## The lattice parameter c, bulk modulus and volume per atom of crystals of the NiAs type, calculated

Calculated values of lattice parameter c, bulk modulus and volume per atom follow for 16 crystals of the NiAs type. Method: MACE-MPA-0. Program: MACE 0.3.16.

| crystal | c (Å) | bulk modulus (GPa) | volume per atom (Å³) |
|---|---|---|---|
| WN | 5.783 | 513.73 | 9.94 |
| CoCu | 8.462 | 169.89 | 11.43 |
| TaC | 5.739 | 352.68 | 11.62 |
| InN | 5.702 | 168.87 | 13.15 |
| NiS | 5.299 | 134.70 | 13.47 |
| FePd | 8.720 | 164.60 | 14.07 |
| NiGe | 4.978 | 129.01 | 14.29 |
| PaN | 6.024 | 185.74 | 15.52 |
| TaAs | 6.890 | 225.60 | 17.25 |
| AlAs | 6.161 | 81.24 | 18.55 |
| NiTe | 5.347 | 92.98 | 18.74 |
| GaAs | 6.409 | 70.77 | 19.50 |
| PtPb | 5.576 | 80.95 | 23.04 |
| PbS | 7.304 | 47.69 | 27.57 |
| CdTe | 7.146 | 50.05 | 29.05 |
| LaAs | 7.516 | 63.71 | 30.03 |

A larger volume per atom tends to go with a lower bulk modulus, though not in every case. One exception: TaAs has a larger volume per atom than NiS, 17.25 Å³ against 13.47 Å³, but a higher bulk modulus, 225.60 GPa against 134.70 GPa. The volume per atom ranges from 9.94 Å³ for WN to 30.03 Å³ for LaAs.